**Net spin moment per atom and density of states near the Fermi level of films with (110) faces**

Listed here are 10 films with (110) faces with their net spin moment per atom and density of states near the Fermi level, as calculated with LDA in VASP 6.6.1. Before these calculations I relaxed the crystal structures with a different method, PBEsol.

```
crystal	crystal structure	film	net moment per atom (μB)	DOS within 0.2 eV of the Fermi level (states/eV per atom)
Fe2CoNi(110)	P4/mmm	8.1 Å	1.949	0.963
AlCoCu(110)	half-Heusler	5.8 Å	0.203	1.075
FeRh(110)	CsCl type	6.3 Å	2.059	1.142
CoCuAg2(110)	P4mm	7.7 Å	0.387	0.857
CoNi(110)	P4/mmm	8.6 Å	1.184	1.397
NiCu(110)	P4/mmm	3.5 Å	0.238	1.853
AlFe(110)	CsCl type	8.0 Å	0.607	1.108
TiFe2Sn(110)	Heusler	8.4 Å	0.213	1.035
TiTa2(110)	–	14 Å, Ti at the surface	0.002	1.847
Fe2Ni(110)	Cmme	5.8 Å	1.935	1.367
```

The net spin moment per atom ranges from 0.002 μB for TiTa2(110) to 2.059 μB for FeRh(110). Between density of states near the Fermi level and net spin moment per atom there is no evident link in these data. Taking only the 5 crystals that contain iron, I get a mean net spin moment per atom of 1.353 μB. For the rest the mean is 0.403 μB.